Below, 10 crystals of two elements are listed together with their elastic constant C11, elastic constant C12 and shear modulus, which were obtained from MACE-MPA-0+D3(BJ) calculations in MACE.

| crystal | C11 (GPa) | C12 (GPa) | shear modulus (GPa) |
|---|---|---|---|
| RbF (rock salt) | 57 | 10 | 13.5 |
| CsF (rock salt) | 44 | 14 | 10.9 |
| SrS (rock salt) | 123 | 18 | 35.5 |
| BaS (rock salt) | 100 | 19 | 26.6 |
| CaS (rock salt) | 139 | 21 | 41.1 |
| CdTe (P3_221) | 64 | 31 | 17.6 |
| MgS (rock salt) | 168 | 47 | 60.7 |
| BP (wurtzite) | 307 | 97 | 103.9 |
| SnO2 (rutile) | 228 | 153 | 85.5 |
| BN (wurtzite) | 915 | 216 | 329.5 |

The crystals are ranked identically by shear modulus and by elastic constant C11. A steady fall of the elastic constant C11 is found down the group in the series MgS 168 GPa, CaS 139 GPa, SrS 123 GPa, BaS 100 GPa. For BN an elastic constant C11 of 915 GPa was obtained, the highest in the set, and for CsF one of 44 GPa, the lowest.